## Densities of states near the Fermi level of crystals that contain carbon from calculation

For 7 crystals that contain carbon, the following table gives the densities of states near the Fermi level. These values come from calculations with LDA, carried out in Elk. The structures used here were not relaxed with the same method but had been relaxed beforehand with r2SCAN. The column for mean atomic mass stands apart from the rest, because it is determined by the formula rather than obtained from the calculations.

| crystal | structure | mean atomic mass (u) | DOS within 0.2 eV of the Fermi level (states/eV per atom) |
|---|---|---|---|
| Ge7C | P-43m | 65.1 | 0.097 |
| TiTaCN | R3m | 63.7 | 0.340 |
| Zr2AlC | P6_3/mmc | 55.4 | 0.352 |
| NbC | rock salt | 52.5 | 0.370 |
| TiNbC | P3m1 | 50.9 | 1.000 |
| TiRuCN | R3m | 43.7 | 0.638 |
| Ti3C2 | P-3m1 | 33.5 | 0.651 |

If we order the crystals by density of states near the Fermi level, we see that those with a higher density of states near the Fermi level mostly have a lower mean atomic mass, though not in every case. A counterexample is provided by TiNbC, whose density of states near the Fermi level of 1.000 states/eV per atom is higher than the 0.638 states/eV per atom of TiRuCN, while its mean atomic mass (50.9 u) is nevertheless higher than the 43.7 u of TiRuCN. The density of states near the Fermi level ranges from 0.097 states/eV per atom for Ge7C up to 1.000 states/eV per atom for TiNbC, so these two crystals mark the lowest and the highest density of states near the Fermi level in the table.